# Calculated change in volume per atom, distance to the site's neighbours and density of states near the Fermi level of point defects in crystals that contain aluminium

The table below lists the change in volume per atom, distance to the site's neighbours and density of states near the Fermi level of 9 point defects in crystals that contain aluminium, all calculated at the HSE06 level with the unnamed code.

```
crystal    crystal structure                                            defect  change in volume (%)  mean distance to neighbours (Å)  DOS within 0.4 eV of the Fermi level (states/eV per atom)
TaNb3Al12               P2/m                        Ni-doped, cell of 32 atoms                  −0.2                             2.79                                                        0.2
Al2Pd           antifluorite                                          12.5% Pt                   0.0                             2.55                                                        0.3
AlRu               CsCl type                        Pd-doped, cell of 32 atoms                   0.3                             2.63                                                        0.5
Al3AsN2                I-4m2  20% Se, −0.75% biaxial strain in the (001) plane                   1.0                             2.39                                                        0.1
Zr2Al4C5                R-3m                         B-doped, cell of 33 atoms                   1.4                             2.08                                                        0.2
Al                    I4/mmm                        In-doped, cell of 36 atoms                   1.7                             2.93                                                        0.3
Al2Cu                 I4/mcm                                          6.25% Cd                   2.0                             2.70                                                        0.3
AlB2                  P6/mmm                        Ga-doped, cell of 72 atoms                   2.5                             1.97                                                        0.1
AlNi               CsCl type                        In-doped, cell of 32 atoms                   3.7                             2.67                                                        0.3
```

Within this table, the change in volume per atom and the distance to the site's neighbours show no clear relation to one another. No crystal in the table exceeds In-doped AlNi in change in volume per atom (3.7 %), and none falls below Ni-doped TaNb3Al12 (−0.2 %).